# Elemental crystals and their density of states near the Fermi level and volume per atom

The table below lists 9 elemental crystals with their density of states near the Fermi level and volume per atom. All values were calculated with PBEsol in the unnamed code.

| crystal | DOS within 0.2 eV of the Fermi level (states/eV per atom) | volume per atom (Å³) |
|---|---|---|
| La (bcc) | 2.796 | 34.86 |
| Hf (bcc) | 1.753 | 21.24 |
| Lu (fcc) | 1.336 | 27.10 |
| Mo (hcp) | 1.278 | 15.61 |
| Ta (fcc) | 1.196 | 18.21 |
| Mo (Ibam) | 1.063 | 15.61 |
| W (hcp) | 0.991 | 16.04 |
| Ru (Fmm2) | 0.776 | 13.47 |
| Ga (fcc) | 0.393 | 17.73 |

Crystals with a higher density of states near the Fermi level tend to have a larger volume per atom as well, though not in every case. Compare Mo (hcp) with Ga: Mo (hcp) has a higher density of states near the Fermi level (1.278 states/eV per atom versus 0.393 states/eV per atom), and still its volume per atom of 15.61 Å³ is smaller than the 17.73 Å³ of Ga. La comes out on top in density of states near the Fermi level, at 2.796 states/eV per atom, while Ga sits at the bottom with 0.393 states/eV per atom.